Here we report calculated lattice parameter a and formation energy for 8 crystals of space group P4/mbm that contain gallium. All values come from PET-MAD-S 1.6 calculations run in UPET 0.3.1.

| crystal | a (Å) | formation energy (eV/atom) |
|---|---|---|
| Zr3Ga2 | 7.3783 | −0.6228 |
| LiSc2Ga2 | 6.8809 | −0.5176 |
| Nb3Ga2 | 6.9033 | −0.4533 |
| Ga2TeSe | 8.0830 | −0.3631 |
| Ta3Ga2 | 6.8506 | −0.3474 |
| V2Ga5 | 8.9558 | −0.2760 |
| Ga5Mo2 | 9.0020 | −0.1211 |
| Ga5W2 | 9.0619 | 0.0451 |

Ga5W2 has the largest lattice parameter a in the table, at 9.0619 Å, and Ta3Ga2 has the smallest lattice parameter a, at 6.8506 Å. The lattice parameter a and the formation energy largely go together in this set: a larger lattice parameter a usually comes with a higher formation energy. The trend does not hold for Zr3Ga2 and Ta3Ga2. Although the lattice parameter a of Zr3Ga2 is larger (7.3783 Å versus 6.8506 Å), its formation energy (−0.6228 eV/atom) is lower than that of Ta3Ga2 (−0.3474 eV/atom).